The table lists the density, band gap and lattice parameter a of 11 crystals of space group R3, calculated with vdW-DF-cx in SIESTA 5.4.2. The mean atomic mass is not a calculated result but follows from the formula.

```
crystal     mean atomic mass (u)  density (g/cm³)  band gap (eV)   a (Å)
Sc2Br3Cl3                   54.5            3.415           2.87  6.4199
Ga6AsP5                     54.0            4.215           1.18  6.7627
KLiNb2O6                    32.8            4.417           2.64  5.5315
Sc2I3Br3                    88.8            4.590           1.87  6.8342
Mg2TiGeSe6                  64.3            4.636           0.00  6.6373
GaIn3S6                     60.7            4.665           0.16  6.5440
Mg2GeSnSe6                  71.4            4.886           0.00  6.8040
Li2BiSbO6                   44.1            5.968           1.23  5.4443
Ag3SCl                      78.2            6.109           0.81  6.6337
MgCdGeSnO6                  42.4            6.197           1.20  5.3272
Co4Si3Ge                    49.1            7.340           0.00  6.2945
```

The lattice parameter a is largest for Sc2I3Br3 (6.8342 Å) and smallest for MgCdGeSnO6 (5.3272 Å). As a rule, a larger lattice parameter a goes with a higher mean atomic mass in this table. Ga6AsP5 runs against this: its lattice parameter a is larger than that of GaIn3S6 (6.7627 Å against 6.5440 Å), but its mean atomic mass is lower (54.0 u against 60.7 u). The lattice parameter a averages 5.4343 Å over the 3 crystals that contain oxygen and 6.6163 Å over all others.

That a crystal appears here does not mean it can be made. Some exist only on paper, and these calculations do not decide the question.